This brief covers 11 crystals that contain magnesium. Their transverse speed of sound, Young's modulus and bulk modulus were calculated with SevenNet-0, run in SevenNet 0.13.0.

```
crystal              structure  transverse speed of sound (km/s)  Young's modulus (GPa)  bulk modulus (GPa)
MgCu2SiSe2S2              Fmm2                             2.232                   54.6               64.61
Ba2MgS3                    P-6                             2.235                   36.6               30.95
Mg2TeS                    P3m1                             2.291                   42.5               41.56
Mg6CdO7                 I4/mmm                             4.244                  194.7              149.08
KMgF3         cubic perovskite                             3.796                  107.2               68.89
Mg2SiGeSe6                  R3                             1.716                   37.9               60.84
MgAl2Ga2CdO8              Imm2                             3.496                  163.8              166.34
MgSiSnO5                  Amm2                             3.801                  171.8              158.12
MgZnCdO3                    Cm                             2.557                   90.0              112.32
Mg3TeSeS                  P3m1                             2.419                   47.7               43.82
CaMgTe4                 P2_1/c                             1.115                   17.1               34.08
```

- On the whole, the transverse speed of sound rises with the Young's modulus.
- MgCu2SiSe2S2 and Mg2TeS run against this: MgCu2SiSe2S2 has the higher Young's modulus (54.6 GPa against 42.5 GPa), yet its transverse speed of sound is lower, 2.232 km/s against 2.291 km/s.
- Mg6CdO7 has the highest transverse speed of sound (4.244 km/s), while CaMgTe4 has the lowest transverse speed of sound (1.115 km/s).
- The mean transverse speed of sound is 3.524 km/s over the 4 crystals that contain oxygen and 2.258 km/s over the remainder.